Crystals that contain gallium and their longitudinal speed of sound and maximum zone-centre phonon frequency without LO shift

The table lists the longitudinal speed of sound and maximum zone-centre phonon frequency without LO shift of 10 crystals that contain gallium. All values were calculated with PBE+D3(BJ) in CP2K 2026.2.

\begin{tabular}{lrrr}
\hline
crystal & structure & longitudinal speed of sound (km/s) & max. phonon at Γ, no LO shift (cm⁻¹) \\
\hline
Al2GaInO6 & R3 & 7.7 & 689.6 \\
GaBSbAs & R3m & 5.2 & 606.7 \\
GaInSb2 & R3m & 3.7 & 202.6 \\
Ga2In2Bi3As & R3m & 3.0 & 223.0 \\
Ga2In2Sb3As & R3m & 3.7 & 241.4 \\
AlGaIn2Sb4 & R3m & 3.8 & 313.2 \\
GaSb & zinc blende & 4.0 & 224.6 \\
GaCu2BSe4 & I-4 & 4.7 & 535.9 \\
Ga4SbPN2 & I-42m & 5.1 & 451.3 \\
Ga4As3P & P-43m & 5.2 & 349.1 \\
\hline
\end{tabular}

The maximum zone-centre phonon frequency without LO shift ranges from 202.6 cm⁻¹ for GaInSb2 to 689.6 cm⁻¹ for Al2GaInO6. As a rule, the maximum zone-centre phonon frequency without LO shift is higher where the longitudinal speed of sound is higher. The rule is not strict. Not every pair fits. For Ga4As3P the longitudinal speed of sound is 5.2 km/s and the maximum zone-centre phonon frequency without LO shift is 349.1 cm⁻¹. For GaCu2BSe4 they are 4.7 km/s and 535.9 cm⁻¹. The maximum zone-centre phonon frequency without LO shift of Ga4As3P is lower, although its longitudinal speed of sound is higher.